## Computed ionisation energy, minimum direct gap and electron affinity of films with (11-20) faces

Each row is one of 8 films with (11-20) faces. The columns hold the ionisation energy, minimum direct gap and electron affinity. We calculated them in the unnamed code with r2SCAN+D3(BJ)-ATM. The geometry of each crystal was relaxed earlier, using r2SCAN.

```
crystal             crystal structure    film  ionisation energy (eV)  minimum direct gap (eV)  electron affinity (eV)
TiO2(11-20)                    P6_222   6.7 Å                   7.165                     3.16                   4.003
GaInS3(11-20)                     R3c  12.7 Å                   6.929                     1.83                   5.100
Zn4SeS3(11-20)                   P3m1   9.6 Å                   6.199                     2.87                   3.324
ZnCdSe2(11-20)                   P3m1   8.2 Å                   6.100                     2.22                   3.881
Cd3Hg2Se2S3(11-20)                R3m   4.3 Å                   5.869                     1.91                   3.956
AlGa2AsP2(11-20)                 P3m1   7.9 Å                   5.606                     1.79                   4.103
AlGa4As5(11-20)                   R3m   8.0 Å                   5.306                     1.77                   3.965
LiNbO2(11-20)                P6_3/mmc   5.7 Å                   2.783                     0.20                   2.579
```

TiO2(11-20) has the largest minimum direct gap in the table, at 3.16 eV. LiNbO2(11-20) has the smallest minimum direct gap, at 0.20 eV. Crystals with a larger minimum direct gap tend to have a higher ionisation energy as well. Compare ZnCdSe2(11-20) with GaInS3(11-20). The minimum direct gap is 2.22 eV for ZnCdSe2(11-20) and 1.83 eV for GaInS3(11-20). By the tendency, you would expect the opposite of what we find: the ionisation energy of ZnCdSe2(11-20) is lower, 6.100 eV against 6.929 eV.